## Calculated band gap and ionisation energy of films with (11-20) faces

What follows is a table of band gap and ionisation energy for 10 films with (11-20) faces, computed with SIESTA at the WC level.

```
crystal            crystal structure             film  band gap (eV)  ionisation energy (eV)
CdZnS2(11-20)                    R3m            8.0 Å          2.204                     6.0
Mg2Zn2SeS3(11-20)               P3m1            5.9 Å          2.922                     5.9
K4NaCl5(11-20)                  R-3m            8.8 Å          4.763                     5.6
Zn2TeS(11-20)                    R3m            6.1 Å          1.846                     5.5
InBP2(11-20)                     R3m            3.7 Å          1.253                     5.4
AgInTe2(11-20)                   R3m            9.3 Å          0.698                     5.1
GaInAsP(11-20)                   R3m            6.1 Å          0.369                     5.0
SiGe2Sn(11-20)                   R3m  4.1 Å, H-capped          1.913                     5.0
Si7C(11-20)                     P3m1            9.1 Å          0.437                     4.8
SnPbSeS(11-20)                   R3m            8.4 Å          0.988                     4.5
```

In general, the band gap follows the ionisation energy: where the ionisation energy is higher, the band gap is usually larger too. One departure from this trend is GaInAsP(11-20): its ionisation energy of 5.0 eV is higher than that of SnPbSeS(11-20) (4.5 eV), yet its band gap, 0.369 eV, is smaller than the 0.988 eV of SnPbSeS(11-20). In addition, the data set shows CdZnS2(11-20) with a higher ionisation energy than K4NaCl5(11-20) (6.0 eV and 5.6 eV, respectively), and CdZnS2(11-20) still ends up with a smaller band gap, 2.204 eV as opposed to 4.763 eV. The 3 crystals that contain indium have a mean band gap of 0.773 eV, compared with 2.153 eV for the rest. Of all entries, K4NaCl5(11-20) has the largest band gap, at 4.763 eV, while GaInAsP(11-20) has the smallest band gap, at 0.369 eV.